# Calculated formation energy and band gap of crystals that contain arsenic

The following table summarizes the formation energy and band gap of 10 crystals that contain arsenic, as calculated with Quantum ESPRESSO at the PBE level. The mean atomic mass in the table is not a result of the calculations but follows directly from the chemical formula.

```
crystal        structure  mean atomic mass (u)  formation energy (eV/atom)  band gap (eV)
AsTe         zinc blende                   101                      0.4026          0.000
In4Sb3As            P3m1                   112                     -0.1281          0.000
Al4B4As3P5          P3m1                    33                     -0.1425          0.000
AlIn3As4             R3m                    84                     -0.2822          0.000
AlGa4As5           I-4m2                    68                     -0.3728          0.438
Al4In3As6P            Cm                    67                     -0.3791          0.733
Al3Ga3As4P2       Pmn2_1                    54                     -0.4419          1.303
Al3Ga3As2P4         Pmm2                    47                     -0.4846          1.358
Al3AsP2           Pmn2_1                    36                     -0.5816          1.311
LaCuAsCl             R3m                    78                     -0.8802          1.835
```

For the 3 crystals that contain indium, the band gap averages 0.244 eV, against 0.892 eV for all other entries. A tendency for the band gap to be smaller in crystals whose formation energy is higher can be seen in the table. This tendency does not hold for Al3Ga3As2P4 and Al3AsP2. Although Al3Ga3As2P4 has the higher formation energy of the two (-0.4846 eV/atom against -0.5816 eV/atom), its band gap, 1.358 eV, is larger than that of Al3AsP2, 1.311 eV.